**Band gaps of crystals that contain aluminium**

For 12 crystals that contain aluminium, the table gives band gaps. The values come from PBEsol calculations that I run in CP2K. The structures come from an earlier relaxation with PBE, not with the method used here. Unlike the other columns, the mean atomic mass follows directly from the formula.

| crystal | mean atomic mass (u) | band gap (eV) |
|---|---|---|
| YAl7N8 (P3m1) | 24 | 2.529 |
| Al6GaP7 (R3m) | 32 | 1.403 |
| Al7InN8 (P3m1) | 26 | 1.336 |
| Al5GaAsP5 (Pmm2) | 36 | 1.324 |
| InAlN2 (I-42d) | 42 | 1.237 |
| ScAlGaN3 (I4mm) | 31 | 0.761 |
| Sc4AlInN6 (Cmmm) | 34 | 0.391 |
| Zr10Al3Sb3 (P-62m) | 85 | 0.000 |
| AlWN2 (P6_3/mmc) | 60 | 0.000 |
| Al3Ni2 (P-3m1) | 40 | 0.000 |
| Al2NiIrRu (I4mm) | 81 | 0.000 |
| Al7Pt4Ir (P2/m) | 97 | 0.000 |

Crystals with a larger band gap mostly have a lower mean atomic mass, though not without exception. Al5GaAsP5 and ScAlGaN3 go against this: Al5GaAsP5 has the larger band gap (1.324 eV against 0.761 eV), yet its mean atomic mass is higher, 36 u against 31 u.